The electronic permittivity, band gap and birefringence of the 10 crystals that contain potassium in the following table are calculated values, obtained with r2SCAN as implemented in the unnamed code.

```
crystal    structure  electronic relative permittivity  band gap (eV)  birefringence, extraordinary less ordinary index
KTaO3            R-3                              3.35           5.08                                             −0.25
KYS2            R-3m                              4.42           2.74                                             −0.24
CsKNb2O6         R3m                              4.58           3.23                                             −0.16
KNbO3            R3m                              4.87           2.75                                             −0.10
KMg2GaS4       I-42m                              4.15           3.35                                             −0.04
Rb2KTa3O9       P3m1                              4.83           2.83                                             −0.03
K2TiF6         P-3m1                              2.24           5.47                                             −0.02
K2HF          P4/mmm                              2.24           4.50                                             −0.01
KBr        rock salt                              2.45           5.07                                              0.00
RbKCl2        P4/mmm                              2.24           5.62                                              0.00
```

In general, a larger band gap goes along with a lower electronic permittivity in this set. This is not without exceptions. KTaO3, whose band gap of 5.08 eV is larger than that of K2HF (4.50 eV), has an electronic permittivity of 3.35, which is higher than the 2.24 of K2HF.

Some of the crystals considered here exist only on paper, and calculations of this kind cannot tell whether all of them can be made.